### Results for crystals that contain oxygen: band gaps

This table gives computed band gaps for 7 crystals that contain oxygen. The calculations used PBE as implemented in GPAW. The crystal structures were relaxed beforehand with r2SCAN. The mean atomic mass column requires no calculation. The formula alone determines it.

```json
[
  {"crystal": "Pb2CBr2O3", "structure": "P4/mbm", "band gap (eV)": 2.7, "mean atomic mass (u)": 79.3},
  {"crystal": "CO2", "structure": "C222_1", "band gap (eV)": 7.1, "mean atomic mass (u)": 14.7},
  {"crystal": "Hf3NbO8", "structure": "P2/m", "band gap (eV)": 0.0, "mean atomic mass (u)": 63.0},
  {"crystal": "MgZrCdGeO6", "structure": "R3", "band gap (eV)": 3.1, "mean atomic mass (u)": 39.7},
  {"crystal": "Pb2OF2", "structure": "Cmmm", "band gap (eV)": 1.4, "mean atomic mass (u)": 93.7},
  {"crystal": "Sr2ZrGeO6", "structure": "Fm-3m", "band gap (eV)": 4.3, "mean atomic mass (u)": 43.5},
  {"crystal": "Si3GeO8", "structure": "P-4m2", "band gap (eV)": 4.9, "mean atomic mass (u)": 23.7}
]
```

At 7.1 eV, CO2 shows the largest band gap of the set. Hf3NbO8 shows the smallest, with 0.0 eV. In most cases, the crystals with a higher mean atomic mass have a smaller band gap. The trend does not hold for Pb2CBr2O3 and Hf3NbO8. Pb2CBr2O3 has a mean atomic mass of 79.3 u, which is higher than the 63.0 u of Hf3NbO8. Its band gap of 2.7 eV is still larger than the 0.0 eV of Hf3NbO8.